### Calculated mean nearest-neighbour distance and elastic constant C12 of crystals of four elements

The following table contains the calculated mean nearest-neighbour distance and elastic constant C12 for 9 crystals of four elements. All values were obtained with PET-OMat-S in UPET 0.3.1.

```
crystal,mean nearest-neighbour distance (Å),C12 (GPa)
ZrTi3Nb2N6 (P4/mmm),2.129,230
TiWCN (R3m),2.136,197
CaMnCoP2 (I-4m2),2.384,59
Al4SbAsP2 (I-4),2.439,50
Cd8Te3Se4S (R3m),2.691,31
Y3ZnTlAs4 (P-43m),2.738,29
AlGaIn2Sb4 (P3m1),2.759,29
ZrInNiAu (P4mm),2.816,78
Ba2NaLiBi2 (P-62m),3.356,18
```

Of the crystals in the table, Ba2NaLiBi2 had the largest mean nearest-neighbour distance (3.356 Å) and ZrTi3Nb2N6 the smallest mean nearest-neighbour distance (2.129 Å). Crystals with a larger mean nearest-neighbour distance generally had a lower elastic constant C12, although the trend was not strict. The trend was broken by ZrInNiAu and Cd8Te3Se4S: although the mean nearest-neighbour distance was larger for ZrInNiAu (2.816 Å) than for Cd8Te3Se4S (2.691 Å), the elastic constant C12 of ZrInNiAu was higher, at 78 GPa against 31 GPa.